**Tabulated lattice parameter a, density of states near the Fermi level and Fermi velocity for crystals with the Heusler structure that contain ruthenium**

Each of the 8 crystals with the Heusler structure that contain ruthenium in the table has been treated with r2SCAN+SOC in the unnamed plane-wave code, and the lattice parameter a, density of states near the Fermi level and Fermi velocity given there are the results of these calculations.

```
crystal	a (Å)	DOS within 0.2 eV of the Fermi level (states/eV per atom)	mean Fermi velocity (×10⁵ m/s)
InRu2W	6.2826	1.18	1.8
ScCd2Ru	6.6265	1.07	3.3
PtRu2W	6.1727	1.01	3.7
AlRu2W	6.0895	0.98	2.3
ScZn2Ru	6.2300	0.97	3.7
AgRu2W	6.1982	0.92	3.2
ScRuGe2	6.3229	0.50	4.5
ScGa2Ru	6.2524	0.40	5.7
```

Ordering the crystals by lattice parameter a does not bring any clear order into their values of Fermi velocity. Of the crystals listed, ScCd2Ru has the largest lattice parameter a, at 6.6265 Å, and AlRu2W the smallest, at 6.0895 Å. The 4 crystals that contain tungsten have a mean lattice parameter a of 6.1858 Å, compared with 6.3579 Å for the rest.